## Calculated minimum direct gap, density and mean nearest-neighbour distance for crystals of two elements

Listed are 14 crystals of two elements with their minimum direct gap, density and mean nearest-neighbour distance, all calculated with PBE+D3 as implemented in SIESTA.

```
crystal    structure  minimum direct gap (eV)  density (g/cm³)  mean nearest-neighbour distance (Å)
MgCl2      CdI2 type                     5.52             2.32                                2.531
SiO2          P6_222                     5.75             2.40                                1.626
MgF2          rutile                     6.67             3.02                                2.015
Li3Sb       P6_3/mmc                     1.95             3.12                                2.664
MgTe        wurtzite                     2.59             3.73                                2.798
CdCl2           R-3m                     3.61             4.04                                2.668
BeSe        wurtzite                     4.64             4.25                                2.234
CdS      zinc blende                     1.28             4.83                                2.527
ZnSe     zinc blende                     1.38             5.13                                2.476
BaO2          I4/mmm                     2.38             5.54                                1.907
CuI             P3m1                     1.79             5.78                                2.662
InSe            C2/m                     1.12             5.93                                2.721
SnO2        P4_2/mnm                     0.17             6.49                                2.105
Pb2O3           Cmcm                     0.83             9.64                                2.293
```

Pb2O3 has the highest density in the table (9.64 g/cm³), and MgCl2 has the lowest density (2.32 g/cm³). The density tends to run against the minimum direct gap: a larger minimum direct gap usually comes with a lower density. The tendency does not hold for BeSe and Li3Sb. With a larger minimum direct gap (4.64 eV against 1.95 eV), BeSe still has a higher density (4.25 g/cm³ against 3.12 g/cm³). The same deviation occurs for MgF2 and MgCl2. With a minimum direct gap of 6.67 eV against 5.52 eV, MgF2 has the larger minimum direct gap, while its density (3.02 g/cm³) is higher than that of MgCl2 (2.32 g/cm³). The 3 crystals that contain magnesium have a mean density of 3.02 g/cm³, the others one of 5.20 g/cm³.